Zinc-doped crystals: calculated distance to the site's neighbours, maximum gap near the Fermi level and change in volume per atom

The following table summarizes the distance to the site's neighbours, maximum gap near the Fermi level and change in volume per atom of 8 zinc-doped crystals, as calculated with VASP 6.6.1 at the r2SCAN level.

<table>
<tr><th>crystal</th><th>crystal structure</th><th>defect</th><th>mean distance to neighbours (Å)</th><th>max. gap near the Fermi level (eV)</th><th>change in volume (%)</th></tr>
<tr><td>MgO</td><td>rock salt</td><td>Zn-doped, cell of 32 atoms</td><td>2.127</td><td>5.204</td><td>0.4</td></tr>
<tr><td>NaNO3</td><td>R-3c</td><td>Zn-doped, cell of 40 atoms</td><td>2.135</td><td>3.196</td><td>-3.0</td></tr>
<tr><td>AlGaB4N6</td><td>Pm</td><td>Zn-doped, cell of 24 atoms</td><td>1.902</td><td>2.937</td><td>6.0</td></tr>
<tr><td>Mg2AlAgS4</td><td>I-42m</td><td>Zn-doped, cell of 40 atoms</td><td>2.356</td><td>2.908</td><td>-0.7</td></tr>
<tr><td>Ba2AlSbO6</td><td>Fm-3m</td><td>Zn-doped, cell of 40 atoms</td><td>2.079</td><td>2.301</td><td>2.3</td></tr>
<tr><td>Cd6SeS5</td><td>Cm</td><td>Zn-doped, cell of 36 atoms</td><td>2.408</td><td>1.519</td><td>-1.4</td></tr>
<tr><td>YAlN2</td><td>R-3m</td><td>Zn-doped, cell of 28 atoms</td><td>2.287</td><td>1.499</td><td>-2.5</td></tr>
<tr><td>LiVPO5</td><td>Pnma</td><td>Zn-doped, cell of 32 atoms</td><td>2.098</td><td>1.267</td><td>0.7</td></tr>
</table>

The largest change in volume per atom in the table is found for Zn-doped AlGaB4N6 (6.0 %), and the smallest for Zn-doped NaNO3 (-3.0 %). A larger distance to the site's neighbours is generally accompanied by a smaller change in volume per atom, although the trend is not strict. An exception is found for Zn-doped Mg2AlAgS4 and Zn-doped NaNO3. The distance to the site's neighbours of Zn-doped Mg2AlAgS4 is larger (2.356 Å against 2.135 Å), yet its change in volume per atom is larger (-0.7 % against -3.0 %).